Using VASP 6.6.1, the density of states near the Fermi level, mean nearest-neighbour distance and density of 9 crystals of two elements were calculated with LAK. The results are set out in the table below. Note the difference in kind: the mean atomic mass comes from the formula, not from the calculations.

```
crystal,structure,DOS within 0.2 eV of the Fermi level (states/eV per atom),mean atomic mass (u),mean nearest-neighbour distance (Å),density (g/cm³)
CaAl2,I4/mmm,0.4,31,2.920,2.382
TiAl,P4/mmm,0.8,37,2.834,3.778
Al3Cu,P4/mmm,0.3,36,2.659,4.057
ZrH2,I4/mmm,0.2,31,2.102,5.458
YSb,rock salt,0.1,105,3.145,5.625
TiMo3,Immm,0.6,84,2.733,8.522
WO2,rutile,0.3,72,1.981,10.628
TaRu2,P6_422,1.2,128,2.676,13.326
GaPt,P2_13,0.2,132,2.645,14.280
```

As a rule, though not always, the crystals whose density is higher are also those whose mean atomic mass is higher. Compare ZrH2 with TiAl. The density of ZrH2 is 5.458 g/cm³, that of TiAl 3.778 g/cm³, and yet the mean atomic mass of ZrH2 (31 u) is lower than that of TiAl (37 u). Why is TiAl less dense than ZrH2 when its atoms are heavier? Its atoms take up more room, 16.4 Å³ per atom compared with 9.5 Å³, and since density is mean atomic mass over volume per atom, that accounts for the difference. Averaged over the 3 crystals that contain aluminium, the density is 3.406 g/cm³. Over the remaining crystals it is 9.640 g/cm³.